Calculated minimum direct gap, mean nearest-neighbour distance and layer spacing of sheets that contain tin

For 9 sheets that contain tin, the minimum direct gap, mean nearest-neighbour distance and layer spacing were calculated with GPAW 26.7.0 at the PBE+D3(BJ) level and are given in the table.

| crystal | form | minimum direct gap (eV) | mean nearest-neighbour distance (Å) | layer spacing (Å) |
|---|---|---|---|---|
| GeSnSe4 | 3 layers | 0.3 | 2.615 | 5.95 |
| ZnSnTe2 | parallel, Te over Zn | 0.7 | 2.706 | 8.21 |
| SnSe2 | 4 layers | 0.9 | 2.726 | 6.02 |
| Pt2SnSe5S | 2 layers | 0.9 | 2.504 | 5.41 |
| PtSn2Se4S2 | 2 layers | 0.9 | 2.546 | 5.75 |
| ZrSn3S8 | 2 layers | 1.2 | 2.567 | 5.82 |
| HfSn3S8 | 2 layers | 1.3 | 2.566 | 5.85 |
| SnPb3O4 | 2 layers | 1.7 | 2.205 | 5.88 |
| SnO | 5 layers | 1.7 | 2.236 | 4.77 |

The 4 crystals that contain selenium have a mean minimum direct gap of 0.8 eV. For the others, the mean is 1.3 eV. The mean nearest-neighbour distance and the minimum direct gap tend to change in opposite directions: crystals with a larger mean nearest-neighbour distance mostly have a smaller minimum direct gap. One exception is SnSe2. Its mean nearest-neighbour distance is larger than that of GeSnSe4 (2.726 Å against 2.615 Å), but its minimum direct gap, 0.9 eV, is larger than that of GeSnSe4, 0.3 eV.